Computed maximum atomic spin moment and maximum gap near the Fermi level for point defects in crystals that contain silicon

The maximum atomic spin moment and maximum gap near the Fermi level shown here for 8 point defects in crystals that contain silicon were not measured but calculated, with PBEsol as implemented in VASP.

```
crystal	crystal structure	defect	max. spin moment of an atom (μB)	max. gap near the Fermi level (eV)
Mg4TiSiO8	P3m1	6.25% F	0.6	4.32
Ga4SiSnO10	Amm2	10% N	0.5	0.97
ZrHfSi2O8	I-4m2	Li interstitial, cell of 37 atoms	0.3	4.77
SiO2	P1	12.5% N	0.5	4.20
LaNbSi2O8	I-4m2	Si vacancy (site 1 of 2), cell of 35 atoms	0.5	2.03
Al2Ga2SiO8	C2/m	Al vacancy, cell of 25 atoms	0.5	3.37
SiCO4	I4_1md	25% Ga	0.3	2.19
BaSi6N8	Imm2	12.5% C	0.3	2.00
```

The largest maximum gap near the Fermi level in the table was found for the Li interstitial in ZrHfSi2O8 (4.77 eV), the smallest for Ga4SiSnO10 with 10% N (0.97 eV). No clear relation between the maximum gap near the Fermi level and the maximum atomic spin moment was evident in this table.